Using the unnamed code at the r2SCAN level, the c-axis phonon-limited resistivity at 300 K, Poisson's ratio and electron mean free path at 300 K were computed for 11 crystals that contain titanium, and the table below reports them.

```
crystal,structure,c-axis phonon-limited resistivity at 300 K (μΩ cm),Poisson's ratio,electron mean free path at 300 K (nm)
TiMo2,CdI2 type,15.9,0.348,4.80
HfTiN2,P4/mmm,20.9,0.234,2.85
Ti2AlRu,P4/mmm,76.8,0.334,2.81
HfTiCO,P4/mmm,30.2,0.242,3.83
TiAlW2,P4/mmm,8.9,0.297,5.98
HfTi2C3,P-3m1,12.7,0.202,20.82
TiTaN2,P-6m2,19.7,0.265,4.20
TiW2,I4/mmm,27.8,0.400,5.91
TiAl2Ag,P-6m2,62.3,0.256,8.24
TiIr3,I4/mmm,22.0,0.253,4.56
TiAl2Ag,P4/mmm,28.8,0.264,5.62
```

The highest Poisson's ratio in this set belongs to TiW2 (0.400), and the lowest Poisson's ratio belongs to HfTi2C3 (0.202). Within this set of crystals, the c-axis phonon-limited resistivity at 300 K does not depend on the Poisson's ratio in any evident manner. For the 3 entries that contain hafnium, the Poisson's ratio averages 0.226, compared with 0.302 for all other entries. A similar Poisson's ratio, 0.256 for TiAl2Ag (P-6m2) and 0.253 for TiIr3, does not lead to a similar c-axis phonon-limited resistivity at 300 K here: the values are 62.3 μΩ cm and 22.0 μΩ cm.